This memo covers 11 crystals that contain silicon. Their volume per atom and density of states near the Fermi level were calculated with VASP 6.6.1 using PBE, and the results are tabulated below. PBE usually gives volumes slightly larger than measured, and hence densities slightly too low.

<table>
<tr><th>crystal</th><th>structure</th><th>volume per atom (Å³)</th><th>DOS within 0.2 eV of the Fermi level (states/eV per atom)</th></tr>
<tr><td>NbNiWSi6</td><td>I4mm</td><td>13.64</td><td>0.23</td></tr>
<tr><td>Mn3FeSi4</td><td>R3</td><td>11.37</td><td>0.71</td></tr>
<tr><td>HfTiSi2</td><td>Cmmm</td><td>16.16</td><td>0.53</td></tr>
<tr><td>Fe3Si</td><td>Pm-3n</td><td>11.43</td><td>0.79</td></tr>
<tr><td>FeRuSi4</td><td>R-3m</td><td>14.03</td><td>0.56</td></tr>
<tr><td>PtIr3SiGe3</td><td>Pm</td><td>15.83</td><td>0.33</td></tr>
<tr><td>NdSiGe</td><td>Imma</td><td>21.77</td><td>1.37</td></tr>
<tr><td>Hf2CoRu2Si4</td><td>Imm2</td><td>15.83</td><td>0.44</td></tr>
<tr><td>CoNiIr2Si4</td><td>Pm</td><td>13.40</td><td>0.30</td></tr>
<tr><td>Si2Ge3C</td><td>P3m1</td><td>18.81</td><td>0.08</td></tr>
<tr><td>NiIrRuSi6</td><td>P3m1</td><td>14.78</td><td>0.38</td></tr>
</table>

No clear trend links density of states near the Fermi level with volume per atom across these crystals.